Computed values for nitrogen-doped crystals: distance to the site's neighbours and change in volume per atom

The table below covers 16 nitrogen-doped crystals. For each one it gives the distance to the site's neighbours and change in volume per atom as I computed them with MACE-MPA-0+D3(BJ) in MACE 0.3.16.

| crystal | crystal structure | defect | mean distance to neighbours (Å) | change in volume (%) |
|---|---|---|---|---|
| Ga4Se3S | P3m1 | N-doped, cell of 32 atoms | 1.9650 | -1.3 |
| ZnS | zinc blende | N-doped, cell of 32 atoms | 1.9507 | -3.3 |
| Ta2O5 | Cmmm | N-doped, cell of 28 atoms | 1.9377 | 0.4 |
| SiC | R3m | N-doped, cell of 40 atoms | 1.9356 | -0.4 |
| GeO2 | I4_1/amd | N-doped, cell of 30 atoms | 1.8465 | 0.7 |
| LaYTa2O8 | P2 | N-doped, cell of 24 atoms | 1.8679 | 1.4 |
| CaV2O5 | Pmmn | N-doped, cell of 32 atoms | 1.6251 | 0.0 |
| C | P6_3/mmc | N-doped, cell of 72 atoms | 1.5818 | -0.1 |
| AlInO3 | R32 | N-doped, cell of 40 atoms | 1.9981 | 0.7 |
| LiC | Immm | N-doped, cell of 32 atoms | 1.1973 | -0.1 |
| GeC | P3m1 | N-doped, cell of 30 atoms | 2.0373 | 0.3 |
| Mg2ZnO3 | P-3m1 | N-doped, cell of 54 atoms | 2.0742 | 0.3 |
| BeCdSeS | R3m | N-doped, cell of 28 atoms | 1.5712 | -2.9 |
| ZnIn4CdO8 | F-43m | N-doped, cell of 28 atoms | 2.1342 | 0.6 |
| Mg2VO3 | Immm | N-doped, cell of 36 atoms | 2.0879 | -0.3 |
| Al2O3 | R-3c | N-doped, cell of 40 atoms | 1.8868 | 0.8 |

I get the largest distance to the site's neighbours for N-doped ZnIn4CdO8, 2.1342 Å, and the smallest distance to the site's neighbours for N-doped LiC, 1.1973 Å. In this set, the change in volume per atom and the distance to the site's neighbours don't seem to be connected in any obvious way. Taking only the 3 crystals that contain zinc, the average distance to the site's neighbours is 2.0530 Å. The remaining crystals average 1.8106 Å.